### Films with (010) faces: ionisation energy, electron affinity and band gap from calculation

Each of the 8 films with (010) faces in this table has its ionisation energy, electron affinity and band gap from a PBEsol calculation run in SIESTA. Before these calculations, the crystal structures were relaxed with PBE.

| crystal | crystal structure | film | ionisation energy (eV) | electron affinity (eV) | band gap (eV) |
|---|---|---|---|---|---|
| TiO2(010) | Pbca | 9.3 Å | 7.7 | 5.146 | 2.6 |
| Al3InSb2P2(010) | Cm | 8.4 Å | 5.1 | 3.993 | 1.1 |
| ZrHfO4(010) | Pc | 5.1 Å | 7.1 | 3.766 | 3.3 |
| Si2N2O(010) | Cmc2_1 | 8.3 Å | 6.6 | 3.670 | 2.9 |
| YTaO4(010) | C2/c | 11.1 Å | 7.0 | 3.375 | 3.6 |
| SiGeSn(010) | Cm | 4.2 Å, H-capped | 5.0 | 3.025 | 1.9 |
| Sc2TiSiO7(010) | Cm | 8.8 Å | 6.3 | 2.485 | 3.8 |
| Ba2LaTaO6(010) | C2/m | 9.2 Å | 4.7 | 2.422 | 2.3 |

Where the electron affinity is larger, the ionisation energy is usually higher too. The rule does not hold for every pair. Al3InSb2P2(010) has a larger electron affinity than YTaO4(010) (3.993 eV against 3.375 eV), yet a lower ionisation energy (5.1 eV against 7.0 eV). No other crystal in the table reaches the electron affinity of TiO2(010), 5.146 eV, and none falls below that of Ba2LaTaO6(010), 2.422 eV.